# Effective electron mass and band gap, computed for crystals that contain potassium

Below you'll find the effective electron mass and band gap of 8 crystals that contain potassium. Everything was calculated in CP2K 2026.2 at the PBE level. All structures had already been relaxed with PBEsol before these calculations. The mean atomic mass is fixed by the formula alone and isn't an output of the calculations.

```
crystal    structure  electron mass (mₑ)  band gap (eV)  mean atomic mass (u)
KTa3O8          Pmmn               1.072          3.217                    59
K6BrCl5         Cmmm               0.385          4.562                    41
KNa2TlF6       Fm-3m               0.655          3.421                    40
K3Cr2CuO8      P-3m1               2.280          1.102                    29
KYF4            R-3m               0.556          7.442                    34
KLaSn2O6      P4/mmm               0.196          1.321                    51
KCrAs2O7          C2               0.708          1.575                    32
K3TaSb2O9       Cmmm               0.222          0.369                    46
```

KYF4 has the largest band gap here, 7.442 eV. At the other end is K3TaSb2O9, with 0.369 eV. Sorting by mean atomic mass doesn't put band gap in any recognisable order here.

Band gaps calculated with PBE are usually smaller than measured ones.